## Data brief: minimum direct gap, longitudinal speed of sound and Young's modulus of crystals of four elements

This brief covers 6 crystals of four elements. For each, it gives minimum direct gap, longitudinal speed of sound and Young's modulus. The values come from PBE+D3(BJ) calculations run in the unnamed code.

```
crystal    structure  minimum direct gap (eV)  longitudinal speed of sound (km/s)  Young's modulus (GPa)
Ba2LaNbO6       C2/m                     3.28                                5.40                  115.1
Ba2ScNbO6      Fm-3m                     2.78                                6.80                  237.1
Li3AgAuH5       Imm2                     1.23                                3.29                   45.2
Mg2SiSnO6         R3                     3.64                                7.79                  240.5
Ba2NbAlO6      Fm-3m                     3.07                                6.83                  250.9
Al2PBrCl2       P2/m                     1.93                                3.11                   18.8
```

No crystal here exceeds Mg2SiSnO6 in longitudinal speed of sound, at 7.79 km/s. None falls below Al2PBrCl2, at 3.11 km/s. The Young's modulus and the longitudinal speed of sound tend to rise together. Crystals with a higher Young's modulus mostly have a higher longitudinal speed of sound. Ba2NbAlO6 and Mg2SiSnO6 form an exception. Ba2NbAlO6 has a higher Young's modulus (250.9 GPa against 240.5 GPa). Its longitudinal speed of sound is lower all the same (6.83 km/s against 7.79 km/s).